Results for films that contain molybdenum: mean nearest-neighbour distance, work function and surface energy

Listed below are 15 films that contain molybdenum with their mean nearest-neighbour distance, work function and surface energy. All values were computed with LDA using CP2K 2026.2.

\begin{tabular}{lrrrrr}
\hline
crystal & crystal structure & film & mean nearest-neighbour distance (Å) & work function (eV) & surface energy (J/m²) \\
\hline
TiMo2S4(010) & C2/m & 4.7 Å & 2.3155 & 4.8 & 1.4 \\
ZrAlMoN3(110) & I4mm & 4.3 Å & 2.0188 & 3.5 & 1.6 \\
MoSiGe(110) & I4mm & 11.5 Å & 2.5444 & 4.6 & 2.3 \\
Ti2AlMo(110) & Heusler & 6.7 Å & 2.6303 & 4.7 & 2.4 \\
MoSi2(110) & I4/mmm & 6.8 Å & 2.5319 & 4.7 & 2.6 \\
TiMo(010) & Cmmm & 9.3 Å & 2.6062 & 5.1 & 2.6 \\
VMoN2(10-10) & P-3m1 & 7.2 Å & 2.0013 & 5.0 & 2.7 \\
TiMoSi4(110) & F222 & 6.1 Å & 2.4184 & 4.5 & 2.8 \\
MoP(11-20) & WC type & 9.6 Å & 2.3956 & 4.9 & 3.0 \\
AlMoB(001) & Cmcm & 6.2 Å & 2.1317 & 4.7 & 3.2 \\
MoB(110) & I4\_1/amd & 4.4 Å & 2.0008 & 5.3 & 3.3 \\
ZrTiMo2C4(010) & C2/m & 4.6 Å & 2.0652 & 4.3 & 3.5 \\
Mo2C(010) & Pbcn & 12.1 Å & 2.0625 & 4.6 & 3.6 \\
Co2MoB4(100) & Immm & 6.0 Å & 1.8891 & 5.5 & 3.6 \\
MoC(11-20) & WC type & 10.2 Å & 2.1160 & 4.7 & 4.0 \\
\hline
\end{tabular}

No clear relation between mean nearest-neighbour distance and work function is apparent in this table.